Distance to the site's neighbours and change in volume per atom across a set of bismuth-doped crystals

The table below lists the distance to the site's neighbours and change in volume per atom of 13 bismuth-doped crystals. All values were calculated with PBE+D3(BJ) in VASP.

```
crystal       crystal structure                                                                defect  mean distance to neighbours (Å)  change in volume (%)
ScSbTe2Se                   R3m                                            Bi-doped, cell of 35 atoms                           3.0075                -0.597
WMo3Te2Se6                 P3m1                                            Bi-doped, cell of 36 atoms                           2.8938                -0.093
Mo4Te3Se2S3                P3m1                                            Bi-doped, cell of 36 atoms                           2.8784                 0.074
Sb2As2Te3Se3                R3m                                            Bi-doped, cell of 30 atoms                           2.9763                 0.969
Zr2HfSe6                  P-3m1                                            Bi-doped, cell of 36 atoms                           2.8342                 1.040
MoTeSe                    P-3m1                                            Bi-doped, cell of 24 atoms                           2.8358                 1.206
Hf2TiSe3S3                 P3m1                                            Bi-doped, cell of 36 atoms                           2.8802                 1.585
PtSe2                 CdI2 type  Bi-doped, +1.6% biaxial strain in the (0001) plane, cell of 27 atoms                           2.7250                 1.991
Ga3InSeS3                  P3m1                                            Bi-doped, cell of 32 atoms                           2.7496                 2.037
Mo4TeSeS6                    Pm                                            Bi-doped, cell of 24 atoms                           2.8665                 2.901
InS                         R3m                                            Bi-doped, cell of 28 atoms                           2.8376                 3.246
TaMoTeS3                   P3m1                                            Bi-doped, cell of 24 atoms                           2.6935                 4.621
TaNbW2S8                   Pmm2                                            Bi-doped, cell of 24 atoms                           2.6644                 5.390
```

The crystal with the largest distance to the site's neighbours is Bi-doped ScSbTe2Se (3.0075 Å), and the one with the smallest distance to the site's neighbours is Bi-doped TaNbW2S8 (2.6644 Å). There is a tendency in the table: where the distance to the site's neighbours is larger, the change in volume per atom is usually smaller. It is a tendency, not a strict law, so some crystals may not follow it. Bi-doped Mo4TeSeS6 does not follow this pattern. Its distance to the site's neighbours of 2.8665 Å is larger than the 2.8342 Å of Bi-doped Zr2HfSe6, yet its change in volume per atom, 2.901 %, is larger than that of Bi-doped Zr2HfSe6 (1.040 %). It helps to compare groups. Among the 10 crystals that contain selenium, the distance to the site's neighbours averages 2.8647 Å, whereas the remaining crystals average 2.7318 Å. Bi-doped Mo4Te3Se2S3 and Bi-doped Mo4TeSeS6 have nearly the same distance to the site's neighbours, 2.8784 Å and 2.8665 Å, but their change in volume per atom differs clearly: 0.074 % against 2.901 %.